The table below lists the effective electron mass and formation energy of 7 crystals that contain magnesium, all calculated with r2SCAN in VASP 6.6.1.

\begin{tabular}{lrrr}
\hline
crystal & structure & electron mass (mₑ) & formation energy (eV/atom) \\
\hline
Mg2CdWO6 & Imm2 & 0.57 & -2.189 \\
MgAlGaO4 & R3m & 0.34 & -2.658 \\
Mg5ZnAl4N8 & P1 & 0.29 & -1.101 \\
Mg4AsBr4Cl & P-6 & 0.28 & -1.495 \\
CaMg2CdSe4 & Cm & 0.22 & -1.399 \\
MgHgS2 & R3m & 0.14 & -0.915 \\
MgGeSb2 & I-42d & 0.07 & -0.134 \\
\hline
\end{tabular}

The formation energy and the effective electron mass broadly move in opposite directions: the crystals with a higher formation energy are, for the most part, those with a smaller effective electron mass. This does not hold for every pair. Although the formation energy of Mg2CdWO6 (-2.189 eV/atom) is higher than that of MgAlGaO4 (-2.658 eV/atom), the effective electron mass of Mg2CdWO6 is larger: 0.57 mₑ against 0.34 mₑ.